### Crystals that contain iron: calculated longitudinal speed of sound and minimum optical phonon frequency

The longitudinal speed of sound and minimum optical phonon frequency reported here for 7 crystals that contain iron are calculated values. I obtained them with MACE-MPA-0, as implemented in MACE 0.3.16, and list them in the table. The mean atomic mass column requires no calculation, as it is determined by the formula of each crystal.

\begin{tabular}{lrrr}
\hline
crystal & mean atomic mass (u) & longitudinal speed of sound (km/s) & min. optical phonon at Γ (cm⁻¹) \\
\hline
Hf2FePt3 (R-3m) & 166.34 & 4.47 & -43 \\
Ga3Fe3N4Cl4 (Imm2) & 41.04 & 4.93 & 60 \\
FeCoPd (P3m1) & 73.73 & 5.05 & 90 \\
CrFeNi3Pt3 (P-4m2) & 108.64 & 4.97 & 90 \\
FeCoSi4 (R-3m) & 37.85 & 6.70 & 92 \\
Ta2MnFe (P4/mmm) & 118.17 & 5.22 & 97 \\
FeCo2Ni2 (C2/m) & 58.22 & 5.92 & 138 \\
\hline
\end{tabular}

I observe a general tendency for the minimum optical phonon frequency to be higher in crystals whose longitudinal speed of sound is higher, with some exceptions. An exception is FeCoSi4: its longitudinal speed of sound of 6.70 km/s is higher than that of Ta2MnFe (5.22 km/s), but its minimum optical phonon frequency is lower, 92 cm⁻¹ compared with 97 cm⁻¹. The 3 crystals that contain cobalt have a mean longitudinal speed of sound of 5.89 km/s, compared with 4.90 km/s for the remaining ones. I follow the usual convention of reporting imaginary phonon frequencies as negative values. A structure with such a frequency is not stable in this form.